For 13 crystals that contain rhodium, the elastic constant C13 and shear modulus were calculated with PET-OMat-S in UPET and are given in the table.

```
crystal                C13 (GPa)  shear modulus (GPa)
SmInRh2Bi (I4mm)              54                 16.0
LaGa3Rh (I4mm)                69                 23.3
NaRhGe3 (I4mm)                69                 14.0
CuRhSbAs (P3m1)               76                 18.3
TiAl2Rh (R-3m)                94                 40.3
Ta2Al5Rh (P4/mmm)             97                 63.5
Mg2Ni4RhRuC2 (I4/mmm)        101                 85.3
CoRh (P3m1)                  110                110.7
Ni2Rh (CdI2 type)            115                107.2
Ni4Rh (R-3m)                 117                101.7
Al3PtRhRu (P4mm)             121                 92.5
AgRhIr2 (P3m1)               123                 87.7
TaVRh2 (P4/mmm)              173                 88.9
```

As a tendency, the elastic constant C13 increases with the shear modulus. The tendency does not hold for CoRh and AgRhIr2. Although CoRh has a higher shear modulus, 110.7 GPa against 87.7 GPa, its elastic constant C13 of 110 GPa is lower than the 123 GPa of AgRhIr2. Although AgRhIr2 and TaVRh2 are close in shear modulus (87.7 GPa against 88.9 GPa), their elastic constants C13 are 123 GPa and 173 GPa. Among these crystals, the elastic constant C13 is highest for TaVRh2 (173 GPa) and lowest for SmInRh2Bi (54 GPa).